# Band gaps of crystals of space group R-3m

For 10 crystals of space group R-3m, we worked out the band gaps. The method was WC, and the program was Elk. The table shows the values. The relaxation of the structures was done beforehand, with PBE. We did not calculate the mean atomic mass. It comes directly from the formula of each crystal.

| crystal | band gap (eV) | mean atomic mass (u) |
|---|---|---|
| LiHF2 | 8.0 | 11.5 |
| GaAlN2 | 2.1 | 31.2 |
| Sr2NCl | 1.8 | 56.2 |
| ScInN2 | 1.8 | 46.9 |
| AgHF2 | 1.7 | 36.7 |
| ScGaN2 | 1.4 | 35.7 |
| HgSnSe2 | 0.0 | 119.3 |
| HfTaC2 | 0.0 | 95.9 |
| In2SbP | 0.0 | 95.6 |
| HfNbC2 | 0.0 | 73.9 |

Crystals with a higher mean atomic mass mostly have a smaller band gap. This is a trend, not a strict rule. Sr2NCl does not fit the trend when compared with ScGaN2. It has the higher mean atomic mass of the two (56.2 u and 35.7 u). However, its band gap is larger (1.8 eV and 1.4 eV).